**The lattice parameter a and elastic constant C12 of crystals of the NiAs type**

This table covers 13 crystals of the NiAs type. Their lattice parameter a and elastic constant C12 were obtained from calculations with PBEsol in VASP.

```
crystal  a (Å)  C12 (GPa)
LaP      4.160      53.03
AlSb     4.094      54.01
SrO      3.531      68.48
ZrSe     3.476      91.37
VAs      3.217      96.05
VP       3.085     107.11
RhBi     4.114     113.77
NbAs     3.395     114.62
CoAg     2.670     153.09
AlRu     2.835     154.52
AgPt     2.770     155.01
TiN      2.940     164.58
VN       2.720     220.64
```

In most pairs of crystals, the one whose lattice parameter a is larger has the lower elastic constant C12. Take RhBi and ZrSe. The lattice parameter a of RhBi is larger, 4.114 Å against 3.476 Å, but its elastic constant C12, 113.77 GPa, is higher than that of ZrSe, 91.37 GPa. TiN is a further exception when compared with CoAg. Its lattice parameter a is larger, 2.940 Å versus 2.670 Å, but its elastic constant C12 is higher, 164.58 GPa versus 153.09 GPa. Along the series VN 220.64 GPa, VP 107.11 GPa, VAs 96.05 GPa, in which a single element descends one group, each step gives a lower value of the elastic constant C12. The elastic constant C12 ranges from 53.03 GPa for LaP to 220.64 GPa for VN.